### Calculated density, lattice parameter a, band gap and maximum zone-centre phonon frequency without LO shift of crystals with the cubic perovskite structure

Calculations with r2SCAN in VASP 6.6.1 gave the density, lattice parameter a, band gap and maximum zone-centre phonon frequency without LO shift of 14 crystals with the cubic perovskite structure, which are collected in this table.

```
crystal  density (g/cm³)   a (Å)  band gap (eV)  max. phonon at Γ, no LO shift (cm⁻¹)
RbSnBr3              3.8  5.8116          0.621                                  44.4
RbGeBr3              4.0  5.4873          0.568                                  83.9
CsCdCl3              4.0  5.2595          2.457                                 235.0
CsCdF3               5.6  4.4875          4.082                                 385.6
BaSnN3               6.4  4.2597          0.000                                 644.9
BaZrO3               6.1  4.2138          3.663                                 492.4
ZrCdO3               6.0  4.1036          0.000                                 627.7
BaWO3                9.2  4.0500          0.000                                 576.4
SrWO3                8.3  3.9905          0.000                                 663.2
CaWO3                7.3  3.9497          0.000                                 710.5
SrTiO3               5.1  3.9133          2.263                                 539.7
KCrH3                2.7  3.8869          0.000                                1091.2
ScTiO3               4.2  3.8167          0.000                                 716.2
KCuH3                3.5  3.6918          0.000                                1042.1
```

The calculated maximum zone-centre phonon frequency without LO shift was highest for KCrH3 (1091.2 cm⁻¹) and lowest for RbSnBr3 (44.4 cm⁻¹). In most cases, a larger lattice parameter a went with a lower maximum zone-centre phonon frequency without LO shift. The tendency did not hold for BaSnN3 and SrTiO3. BaSnN3 had a lattice parameter a of 4.2597 Å and a maximum zone-centre phonon frequency without LO shift of 644.9 cm⁻¹, while SrTiO3 had 3.9133 Å and 539.7 cm⁻¹, so the larger lattice parameter a came with the higher maximum zone-centre phonon frequency without LO shift. Although SrTiO3 and KCrH3 were almost equal in lattice parameter a (3.9133 Å and 3.8869 Å), their maximum zone-centre phonon frequency without LO shift was not: 539.7 cm⁻¹ for SrTiO3 and 1091.2 cm⁻¹ for KCrH3.